**Films with (11-20) faces that contain iridium, mean nearest-neighbour distance, work function and density of states near the Fermi level**

The table holds 8 films with (11-20) faces that contain iridium with their mean nearest-neighbour distance, work function and density of states near the Fermi level, all calculated with PBEsol using VASP 6.6.1.

| crystal | crystal structure | film | mean nearest-neighbour distance (Å) | work function (eV) | DOS within 0.2 eV of the Fermi level (states/eV per atom) |
|---|---|---|---|---|---|
| PtIr(11-20) | R-3m | 5.5 Å | 2.568 | 5.370 | 1.77 |
| Al3Ir(11-20) | R-3m | 7.2 Å | 2.569 | 4.375 | 0.54 |
| IrRu(11-20) | R-3m | 4.0 Å | 2.513 | 4.765 | 1.13 |
| CoIrSi4(11-20) | R-3m | 3.9 Å | 2.275 | 4.934 | 0.48 |
| CuIr(11-20) | WC type | 5.3 Å | 2.497 | 5.159 | 1.02 |
| IrRuSi4(11-20) | R-3m | 5.7 Å | 2.403 | 4.840 | 0.50 |
| NiPd2IrSi2(11-20) | P3m1 | 5.9 Å | 2.347 | 4.893 | 0.50 |
| PdIr(11-20) | R-3m | 6.8 Å | 2.608 | 4.923 | 1.76 |

The density of states near the Fermi level runs from 0.48 states/eV per atom for CoIrSi4(11-20) up to 1.77 states/eV per atom for PtIr(11-20). Crystals with a higher density of states near the Fermi level mostly have a larger mean nearest-neighbour distance as well, though not in every case. Compare IrRu(11-20) and Al3Ir(11-20). The density of states near the Fermi level of IrRu(11-20) is higher (1.13 states/eV per atom against 0.54 states/eV per atom), and still its mean nearest-neighbour distance is smaller (2.513 Å against 2.569 Å). Taking only the 3 crystals that contain silicon, I get a mean density of states near the Fermi level of 0.49 states/eV per atom. The others give 1.24 states/eV per atom.